For 10 crystals with the rock-salt structure, the table reports degree of spin polarisation near the Fermi level and density of states near the Fermi level as obtained from calculations with PBE. These calculations were carried out in FLEUR MaX-R8.1. Before these calculations, all structures had been relaxed with PBEsol. The mean atomic mass is included for reference. It is obtained from the formula rather than computed.

```
crystal  degree of spin polarisation (%)  mean atomic mass (u)  DOS within 0.2 eV of the Fermi level (states/eV per atom)
HoP                                   98                    98                                                      8.264
HoAs                                  97                   120                                                      8.467
HoSb                                  97                   143                                                      8.813
HoBi                                  96                   187                                                      8.900
TmP                                   92                   100                                                      5.872
TmAs                                  91                   122                                                      5.963
GdN                                   82                    86                                                      0.053
CoO                                   70                    37                                                      2.020
CrP                                   39                    41                                                      0.662
MnS                                   19                    43                                                      0.596
```

The data show a tendency for the degree of spin polarisation near the Fermi level and the density of states near the Fermi level to move together. A crystal with a higher degree of spin polarisation near the Fermi level mostly has a higher density of states near the Fermi level. One exception concerns HoP and HoBi. Of the two, HoP has the higher degree of spin polarisation near the Fermi level, at 98 % compared with 96 %. Its density of states near the Fermi level of 8.264 states/eV per atom is nevertheless lower than the 8.900 states/eV per atom found for HoBi. Crystals that contain holmium number 4 in this table. Their mean degree of spin polarisation near the Fermi level is 97 %, compared with 66 % for the others.